## Computed formation energy, density and mean nearest-neighbour distance for a set of crystals of space group P-3m1

For 10 crystals of space group P-3m1, the table gives the formation energy, density and mean nearest-neighbour distance as calculated with PBEsol. The calculations were run in VASP.

| crystal | formation energy (eV/atom) | density (g/cm³) | mean nearest-neighbour distance (Å) |
|---|---|---|---|
| Tl2SnF6 | -2.2269 | 7.10 | 2.19 |
| AlGa2Bi3 | 0.1337 | 8.84 | 3.04 |
| NiRu2 | 0.1513 | 11.48 | 2.59 |
| Ca2NCl | -1.6104 | 2.88 | 2.55 |
| In3Rh2 | -0.3627 | 9.68 | 2.71 |
| In3Cu2Au | -0.0647 | 9.51 | 2.61 |
| NbBi2Te3 | 0.1831 | 8.78 | 3.07 |
| TiNb3Al2Ru6 | -0.5889 | 9.43 | 2.65 |
| K3BrCl2 | -1.9366 | 2.32 | 3.16 |
| Rb2CuAsCl6 | -1.1915 | 3.41 | 2.70 |

The formation energy ranges from -2.2269 eV/atom for Tl2SnF6 to 0.1831 eV/atom for NbBi2Te3. Across most of the table, the crystals with a higher density are also the ones with a higher formation energy.

NbBi2Te3 and In3Rh2 are one counterexample. The density of In3Rh2 (9.68 g/cm³) is higher than that of NbBi2Te3 (8.78 g/cm³), but the formation energy of In3Rh2 (-0.3627 eV/atom) is lower than that of NbBi2Te3 (0.1831 eV/atom). Taken together, the 3 crystals in the table that contain chlorine have a mean formation energy of -1.5795 eV/atom. For the other crystals, the mean is -0.3964 eV/atom.